Crystals of space group R32: minimum optical phonon frequency and maximum zone-centre phonon frequency without LO shift

For 9 crystals of space group R32 we have calculated the minimum optical phonon frequency and maximum zone-centre phonon frequency without LO shift with MACE-MPA-0+D3(BJ), using MACE, and the results are collected in the following table. One column stands apart: the mean atomic mass is fixed by the formula and is not a result of the calculations.

```
crystal    mean atomic mass (u)  min. optical phonon at Γ (cm⁻¹)  max. phonon at Γ, no LO shift (cm⁻¹)
ZrAl2PbO6                    45                          -244.97                                   761
SrSc2B2O7                    26                            31.41                                  1192
Na2NbPO6                     27                          -230.46                                  1179
Y2TiGeO6                     39                          -286.42                                   653
Na2NbNO6                     25                          -215.98                                  1257
Y2TiSnO6                     44                          -297.72                                   644
SrAl2SnO6                    36                          -241.13                                   776
SrZrAl2O6                    33                          -237.01                                   789
BaGeO3                       52                          -166.16                                   736
```

The highest minimum optical phonon frequency in the table belongs to SrSc2B2O7 (31.41 cm⁻¹), the lowest to Y2TiSnO6 (-297.72 cm⁻¹). Crystals with a higher maximum zone-centre phonon frequency without LO shift tend to have a higher minimum optical phonon frequency as well, though the rule is not without exceptions. SrZrAl2O6 is an exception: its maximum zone-centre phonon frequency without LO shift is higher than that of BaGeO3 (789 cm⁻¹ against 736 cm⁻¹), yet its minimum optical phonon frequency is lower, -237.01 cm⁻¹ against -166.16 cm⁻¹. The 3 crystals that contain strontium have a mean minimum optical phonon frequency of -148.91 cm⁻¹, the others one of -240.28 cm⁻¹. The maximum zone-centre phonon frequency without LO shift of SrSc2B2O7 (1192 cm⁻¹) is close to that of Na2NbPO6 (1179 cm⁻¹). Their minimum optical phonon frequency, however, differs clearly, 31.41 cm⁻¹ against -230.46 cm⁻¹. Where a frequency in the table carries a minus sign, the frequency is in fact imaginary. This indicates that the crystal is not stable in the structure used for the calculation. Whether all of these crystals can be made is not something a calculation of this kind can show, and some are known only on paper.